Below are 13 crystals of space group P31m that contain nitrogen. Their band gaps come from r2SCAN calculations run in VASP. The crystal structures were relaxed beforehand with PBE, a different method from the one used for these values. The mean atomic mass is read off the formula, so it does not depend on the calculations.

```
crystal       mean atomic mass (u)  band gap (eV)
In6As3P2N                    82.47          0.000
TiWN                         81.90          0.000
HfAlN                        73.16          0.000
Zr3Hf2NbC3N3                 66.80          0.000
AlIn5N6                      57.09          0.513
AlGa2In3N6                   49.58          0.826
Sc3GaIn2N6                   43.19          1.909
Al6As3P2N                    38.55          1.188
AlGa5N6                      38.30          2.521
TiAlN                        29.62          0.000
Sc5AlN6                      27.98          1.113
Al2GaB3P3N3                  24.25          1.306
AlB5N6                       13.76          5.706
```

On the whole, the mean atomic mass falls as the band gap rises: where the band gap is larger, the mean atomic mass tends to be lower. This does not hold for AlGa2In3N6 against TiAlN. With 0.826 eV its band gap is larger than the 0.000 eV of TiAlN, but its mean atomic mass is higher: 49.58 u compared with 29.62 u.